This table gathers calculated values of transverse speed of sound and Poisson's ratio for 11 crystals of three elements. The calculations used r2SCAN and were run in the unnamed code. We list the mean atomic mass for reference. It follows from the formula.

```
crystal   structure  transverse speed of sound (km/s)  mean atomic mass (u)  Poisson's ratio
Zr3HfSi8         Cm                               4.2                  56.4            0.197
Ta3NbC4        Cmmm                               4.2                  85.5            0.223
NaMgF3         Pnma                               3.9                  20.9            0.249
Ga3InSb4       Amm2                               2.3                 101.4            0.251
SnPb3Se4       Cmmm                               2.0                 132.0            0.256
Ti2NiS4        C2/m                               3.7                  40.4            0.256
W2PN3            Cm                               3.9                  73.4            0.263
CaClF        P4/nmm                               3.1                  31.5            0.280
Li2GeSe3         Cm                               1.6                  53.9            0.311
LuNbO4         P2/c                               3.0                  55.3            0.318
PdPt3Te8        R-3                               1.8                 142.7            0.353
```

In this set, the Poisson's ratio spans 0.197 (Zr3HfSi8) to 0.353 (PdPt3Te8). The Poisson's ratio and the transverse speed of sound broadly move in opposite directions: where the Poisson's ratio is higher, the transverse speed of sound is mostly lower. Compare W2PN3 and Ga3InSb4: the Poisson's ratio is higher for W2PN3 (0.263 against 0.251), while the transverse speed of sound of W2PN3 is higher (3.9 km/s against 2.3 km/s). The Poisson's ratio hardly separates Ga3InSb4 (0.251) from Ti2NiS4 (0.256), whereas the transverse speed of sound does (2.3 km/s versus 3.7 km/s).